Table of volume per atom and density for crystals of three elements

Here we look at 9 crystals of three elements. The table shows their volume per atom and density. We calculated these values with CHGNet 0.3.0, using the chgnet package. The mean atomic mass is not a calculated result. It follows directly from the chemical formula.

```
crystal  structure  volume per atom (Å³)  density (g/cm³)  mean atomic mass (u)
TiTaN2      P4/mmm                 10.23           10.425                 64.21
ZrHf3O8      P-4m2                 11.42            9.142                 62.89
NiSnO3         R-3                 11.47            6.527                 45.08
TaVO4        I-4m2                 12.71            6.445                 49.31
Ga4AsN3      P-43m                 14.77            5.563                 49.48
TiNbO4       I-4m2                 12.64            4.485                 34.13
Sn2TeS3         C2                 31.56            4.044                 76.87
Al2AsP        P3m1                 22.00            3.016                 39.96
SiGeO4        P321                 17.04            2.674                 27.45
```

Let us start with the volume per atom. Sn2TeS3 has the largest volume per atom in the table, at 31.56 Å³. TiTaN2 has the smallest, at 10.23 Å³. There is a tendency in the table. Crystals with a larger volume per atom generally show a lower density. It holds for most crystals, but not necessarily for all.

Not every crystal follows this trend. Compare Sn2TeS3 with SiGeO4. Sn2TeS3 has the larger volume per atom of the two, 31.56 Å³ against 17.04 Å³. Yet its density is higher, 4.044 g/cm³ against 2.674 g/cm³. The atoms of Sn2TeS3 have a mean mass of 76.87 u. For SiGeO4, the mean mass is 27.45 u. This difference makes Sn2TeS3 the denser crystal. It does so even though Sn2TeS3 has the larger volume per atom. Density is simply mean atomic mass divided by volume per atom. Some crystals contain oxygen. There are 5 of them. On average, their volume per atom is 13.06 Å³. For the others, the average is 19.64 Å³.